Copper interstitials and their maximum gap near the Fermi level and maximum shift of a host atom

Table entries give the maximum gap near the Fermi level and maximum shift of a host atom for 13 copper interstitials. These values come from PBE calculations carried out in VASP.

| crystal | crystal structure | defect | max. gap near the Fermi level (eV) | max. shift of a host atom (Å) |
|---|---|---|---|---|
| GaAlN2 | P3m1 | Cu interstitial, cell of 37 atoms | 2.333 | 0.146 |
| MgZn3S4 | P3m1 | Cu interstitial, cell of 33 atoms | 1.977 | 0.135 |
| Ba2ZrSnO6 | I4/m | Cu interstitial, cell of 31 atoms | 1.567 | 0.997 |
| MgZnO2 | P3m1 | Cu interstitial, cell of 33 atoms | 1.431 | 0.980 |
| AlAs | I-4m2 | Cu interstitial, +1.5% biaxial strain in the (001) plane, cell of 33 atoms | 1.171 | 0.081 |
| Hf3SnO8 | P-43m | Cu interstitial, cell of 25 atoms | 0.812 | 0.293 |
| Ca2PbO4 | Pbam | Cu interstitial, cell of 29 atoms | 0.801 | 0.736 |
| AlGa5P6 | Cm | Cu interstitial, cell of 25 atoms | 0.663 | 0.072 |
| ScAlIn4N6 | Cm | Cu interstitial, cell of 37 atoms | 0.615 | 0.683 |
| RbKPt4Se6 | R3m | Cu interstitial, cell of 25 atoms | 0.615 | 0.242 |
| Si4SnC5 | P3m1 | Cu interstitial, cell of 31 atoms | 0.590 | 0.143 |
| Pb3SeS2 | I4/mmm | Cu interstitial, cell of 31 atoms | 0.380 | 0.344 |
| Si4Ge | Cm | Cu interstitial, cell of 31 atoms | 0.336 | 0.061 |

The maximum gap near the Fermi level ranges from 0.336 eV for the Cu interstitial in Si4Ge to 2.333 eV for the Cu interstitial in GaAlN2. There is no discernible relation between the maximum shift of a host atom and the maximum gap near the Fermi level in these data.